All values below are calculated results, not measurements: bulk modulus, formation energy and longitudinal speed of sound of 7 crystals of space group P4/mmm that contain oxygen, obtained with MACE-MPA-0 using MACE.

| crystal | bulk modulus (GPa) | formation energy (eV/atom) | longitudinal speed of sound (km/s) |
|---|---|---|---|
| Sr2ZrTaO6 | 162.9 | -3.173 | 6.4 |
| CsLiNb2O6 | 160.2 | -2.391 | 7.3 |
| Sr2ScNbO6 | 147.2 | -3.181 | 7.3 |
| RbLaSn2O6 | 141.4 | -2.245 | 6.2 |
| Sr2NbSnO6 | 130.4 | -2.613 | 6.3 |
| BaPdO2 | 84.3 | -1.636 | 4.5 |
| Ba2SrPbO | 37.6 | -1.429 | 3.4 |

As longitudinal speed of sound goes up, formation energy mostly goes down: entries with a higher longitudinal speed of sound usually show a lower formation energy. CsLiNb2O6 goes against this: its longitudinal speed of sound is higher than that of Sr2ZrTaO6 (7.3 km/s against 6.4 km/s), yet its formation energy is higher (-2.391 eV/atom against -3.173 eV/atom).

Of all entries, Ba2SrPbO has the highest formation energy, at -1.429 eV/atom. Sr2ScNbO6 has the lowest, at -3.181 eV/atom. Mean formation energy: -2.728 eV/atom for the 3 crystals that contain niobium, -2.121 eV/atom for the remaining ones.